For 7 point defects in crystals that contain oxygen, the maximum gap near the Fermi level, distance to the site's neighbours and substitution energy were calculated with r2SCAN. The calculations were performed with the unnamed code, and the results are collected in the table.

```
crystal  crystal structure                      defect  max. gap near the Fermi level (eV)  mean distance to neighbours (Å)  substitution energy (eV)
BaIn2O4             P2_1/m  Tl-doped, cell of 28 atoms                                 2.4                             2.30                      2.63
MgO              rock salt  Hf-doped, cell of 54 atoms                                 5.4                             2.22                      5.00
SrTiO3              I4/mcm  Pd-doped, cell of 40 atoms                                 1.5                             1.98                      9.07
ZnO               wurtzite  Co-doped, cell of 48 atoms                                 0.9                             1.98                      1.15
MgSiO3                C2/c  Sb-doped, cell of 60 atoms                                 2.6                             1.97                      6.94
TiNiO3                 R-3  Al-doped, cell of 40 atoms                                 2.0                             1.94                     -3.60
MgMoO4                C2/m   W-doped, cell of 24 atoms                                 4.2                             1.78                     -0.69
```

With 5.4 eV, Hf-doped MgO has the largest maximum gap near the Fermi level of all crystals in the table, whereas the maximum gap near the Fermi level of Co-doped ZnO is smallest, at 0.9 eV. Within this set, the maximum gaps near the Fermi level and distances to the site's neighbours show no evident correlation. The mean maximum gap near the Fermi level amounts to 4.1 eV for the 3 crystals that contain magnesium and to 1.7 eV for all other crystals in the table. All defects were treated as neutral. Their energies are given for exchange of atoms with the pure elements.